### Fermi velocity and density of states near the Fermi level in crystals of space group P3m1

We calculated the Fermi velocity and density of states near the Fermi level of 7 crystals of space group P3m1. The method was PBE+SOC. The program was VASP 6.6.1. The results are collected in the table below. Keep in mind how the structures were prepared. They were relaxed earlier with PBE. The mean atomic mass is not a calculated result. It follows directly from the chemical formula.

```
crystal,mean Fermi velocity (×10⁵ m/s),mean atomic mass (u),DOS within 0.2 eV of the Fermi level (states/eV per atom)
ZrHfCN,5.0,73.9,0.321
HfNbCN,4.7,74.4,0.172
NbSnPbC,4.2,107.7,0.621
HfTiCN,4.0,63.1,0.402
HfMoCN,3.8,75.1,0.366
TaGe2Sn,3.1,111.2,0.637
NbGe2Sn,2.8,89.2,0.729
```

Let us start with the Fermi velocity. ZrHfCN has the highest Fermi velocity in the table, at 5.0 ×10⁵ m/s. NbGe2Sn has the lowest, at 2.8 ×10⁵ m/s. Now compare the Fermi velocity with the density of states near the Fermi level. Crystals with a higher Fermi velocity mostly have a lower density of states near the Fermi level. This is a tendency, not a strict rule. The trend has exceptions, and NbSnPbC and HfMoCN are one example. NbSnPbC has a higher Fermi velocity than HfMoCN (4.2 ×10⁵ m/s versus 3.8 ×10⁵ m/s). Still, the density of states near the Fermi level of NbSnPbC is higher (0.621 states/eV per atom versus 0.366 states/eV per atom). Now split the table into two groups. 3 crystals contain tin. Their mean Fermi velocity is 3.4 ×10⁵ m/s. The remaining crystals have a mean Fermi velocity of 4.4 ×10⁵ m/s.